### Table of mean nearest-neighbour distance and density for crystals that contain antimony

19 crystals that contain antimony listed. Their mean nearest-neighbour distance and density were calculated with MACE-MPA-0+D3(BJ), run in MACE. Not computed: mean atomic mass. It is fixed by the formula.

| crystal | mean nearest-neighbour distance (Å) | density (g/cm³) | mean atomic mass (u) |
|---|---|---|---|
| Cs2BiSbO4 (P1) | 2.284 | 5.76 | 82.57 |
| SbAsP2 (P1) | 2.438 | 5.01 | 64.66 |
| Bi2Sb2TeSe3S2 (Pm) | 2.816 | 6.55 | 109.01 |
| NaSbO2 (C2/c) | 2.079 | 4.86 | 44.19 |
| Ga4Sb3As (R3m) | 2.577 | 5.48 | 89.89 |
| Bi2Sb2Te3Se3 (Pm) | 2.944 | 7.08 | 128.12 |
| BiSb5Te9 (Cm) | 3.039 | 6.81 | 131.08 |
| Al6SbAsP4 (Cm) | 2.383 | 3.07 | 40.21 |
| Na3Sb (P6_3/mmc) | 3.047 | 2.88 | 47.68 |
| Al4SbAs3 (Cm) | 2.468 | 3.93 | 56.81 |
| Ba2LaSbO6 (R-3) | 2.206 | 6.44 | 63.13 |
| GaInSb2 (Pmn2_1) | 2.693 | 5.64 | 107.02 |
| Sb2TeSe2 (R-3m) | 2.883 | 6.30 | 105.81 |
| AlIn4Sb5 (Imm2) | 2.752 | 5.44 | 109.51 |
| Ga2In2SbAs3 (Pm) | 2.531 | 5.47 | 89.45 |
| BiSb3Te4Se2 (R3m) | 2.972 | 6.82 | 124.26 |
| Sb4Se3S3 (Pmc2_1) | 2.627 | 5.34 | 82.01 |
| Bi2Sb2Te3Se3 (R3m) | 2.982 | 7.06 | 128.12 |
| AlGa2InSbP3 (Pm) | 2.418 | 4.41 | 61.99 |

The mean nearest-neighbour distance of Na3Sb is the largest here, 3.047 Å. That of NaSbO2 is the smallest, 2.079 Å. Mean nearest-neighbour distance and mean atomic mass tend to rise together here. There are exceptions.

One case that does not fit: Na3Sb against Ga4Sb3As. The mean nearest-neighbour distance of Na3Sb is larger (3.047 Å against 2.577 Å). Its mean atomic mass is lower (47.68 u against 89.89 u). Al4SbAs3 also goes against the trend when compared with Cs2BiSbO4. Its mean nearest-neighbour distance is larger (2.468 Å vs. 2.284 Å). Yet its mean atomic mass is lower (56.81 u vs. 82.57 u). Close in mean nearest-neighbour distance, not in mean atomic mass. BiSb5Te9: 3.039 Å and 131.08 u. Na3Sb: 3.047 Å and 47.68 u.